**Lattice parameter b, density, formation energy and lattice parameter a of crystals of space group Pmm2 that contain carbon**

The table below lists the lattice parameter b, density, formation energy and lattice parameter a of 11 crystals of space group Pmm2 that contain carbon. All values were calculated with LDA in VASP 6.6.1.

```
crystal  b (Å)  density (g/cm³)  formation energy (eV/atom)  a (Å)
TaNbCN    2.98           11.424                       −0.89  2.847
NbVCN     4.21            6.322                       −0.87  3.484
Nb2CN     2.99            8.006                       −0.83  2.850
TaNbSiC   3.02            9.290                       −0.21  2.864
Ta2SiC    3.02           11.913                       −0.19  2.875
VWC2      2.84           11.237                       −0.16  2.746
NbMoSiC   2.84            7.226                       −0.14  2.826
NbWSiC    2.85            9.940                       −0.10  2.833
NbCrSiC   2.73            6.493                       −0.08  2.693
W2SiC     2.96           13.253                        0.07  2.836
Si3Sn4C   4.10            5.032                        0.44  3.940
```

Where the lattice parameter a is larger, the lattice parameter b is mostly larger too. Si3Sn4C and NbVCN run against this tendency. Si3Sn4C has the larger lattice parameter a (3.940 Å against 3.484 Å), yet its lattice parameter b is smaller (4.10 Å against 4.21 Å).